Calculated values of substitution energy and distance to the site's neighbours follow for 15 oxygen-doped crystals. Method: PBE. Program: VASP 6.6.1.

| crystal | crystal structure | defect | substitution energy (eV) | mean distance to neighbours (Å) |
|---|---|---|---|---|
| Sc2H3F3 | R32 | O-doped, cell of 32 atoms | 2.6 | 1.873 |
| B4PN3 | Cm | O-doped, cell of 32 atoms | 0.2 | 1.783 |
| Zr2HfTiN4 | R3m | O-doped, cell of 32 atoms | -1.5 | 2.317 |
| ZrC | rock salt | O-doped, cell of 32 atoms | -4.4 | 2.397 |
| ZrHfN2 | P-6m2 | O-doped, cell of 36 atoms | -1.6 | 2.323 |
| Ga2PN | P-4m2 | O-doped, cell of 32 atoms | -2.0 | 2.187 |
| GaN | wurtzite | O-doped, cell of 36 atoms | -0.9 | 2.054 |
| Al2Ga3InN6 | Cm | O-doped, cell of 24 atoms | -1.3 | 2.086 |
| Si2GeN4 | Pm | O-doped, cell of 28 atoms | 0.0 | 1.874 |
| GaAl3N4 | Pm | O-doped, cell of 32 atoms | -0.6 | 2.025 |
| Al4PN3 | Pm | O-doped, +1.5% biaxial strain in the (001) plane, cell of 32 atoms | -0.9 | 2.046 |
| CrF3 | R-3c | O-doped, cell of 32 atoms | 1.6 | 1.785 |
| KAuF4 | I4/mcm | O-doped, cell of 24 atoms | 2.8 | 1.887 |
| MoN | P6_3/mmc | O-doped, cell of 32 atoms | -0.5 | 2.240 |
| Si3Ge3N8 | R3 | O-doped, cell of 28 atoms | -0.5 | 1.931 |

At the top of the range in distance to the site's neighbours stands O-doped ZrC, with 2.397 Å. At the bottom stands O-doped B4PN3, with 1.783 Å. As a rule, though with exceptions, a crystal with a higher substitution energy here has a smaller distance to the site's neighbours. One exception: O-doped KAuF4 has a higher substitution energy than O-doped B4PN3, 2.8 eV against 0.2 eV, but a larger distance to the site's neighbours, 1.887 Å against 1.783 Å.